# Crystals that contain antimony, with effective hole mass, effective electron mass and minimum direct gap

We calculated the effective hole mass, effective electron mass and minimum direct gap of 14 crystals that contain antimony with PBEsol, using GPAW. The table collects the results. The crystal structures were relaxed beforehand with PBE, a different method from the one used here. Mean atomic mass comes straight from the formula, not from the calculations.

| crystal | hole mass (mₑ) | electron mass (mₑ) | mean atomic mass (u) | minimum direct gap (eV) |
|---|---|---|---|---|
| Ti2AgSbO6 (R3) | 1.52 | 1.258 | 42 | 2.539 |
| Rb3BiSbCl9 (P3m1) | 1.15 | 0.971 | 65 | 2.741 |
| Tl3BiSbCl9 (P3m1) | 0.86 | 0.938 | 90 | 2.648 |
| Ru2Sb2TeS (P2_1) | 0.80 | 0.619 | 101 | 0.800 |
| ScSbTeS2 (Imm2) | 0.72 | 0.638 | 72 | 0.702 |
| Al5Sb2As2P (Imm2) | 0.31 | 0.344 | 56 | 0.551 |
| B4SbP3 (P-43m) | 0.29 | 0.285 | 32 | 0.804 |
| Al4SbAs2P (P3m1) | 0.26 | 0.159 | 51 | 0.394 |
| Al4SbAs2P (Amm2) | 0.22 | 0.142 | 51 | 0.620 |
| Ba2NaLiSb2 (P-62m) | 0.22 | 0.267 | 91 | 0.699 |
| Al2SbAs (R3m) | 0.17 | 0.079 | 63 | 0.324 |
| GaBSbAs (R3m) | 0.13 | 0.303 | 69 | 0.699 |
| Al5GaSb6 (P3m1) | 0.12 | 0.058 | 78 | 0.551 |
| AlGa2SbAs2 (Cm) | 0.07 | 0.029 | 73 | 0.323 |

The minimum direct gap ranges from 0.323 eV for AlGa2SbAs2 up to 2.741 eV for Rb3BiSbCl9. Crystals with a larger effective electron mass mostly have a larger minimum direct gap too. Al5Sb2As2P and Ba2NaLiSb2 go against this. Al5Sb2As2P has the larger effective electron mass, 0.344 mₑ to 0.267 mₑ, while its minimum direct gap of 0.551 eV is smaller than the 0.699 eV of Ba2NaLiSb2. If we group by whether the crystals contain aluminium, the 6 that do average 0.461 eV in minimum direct gap, and the others 1.454 eV.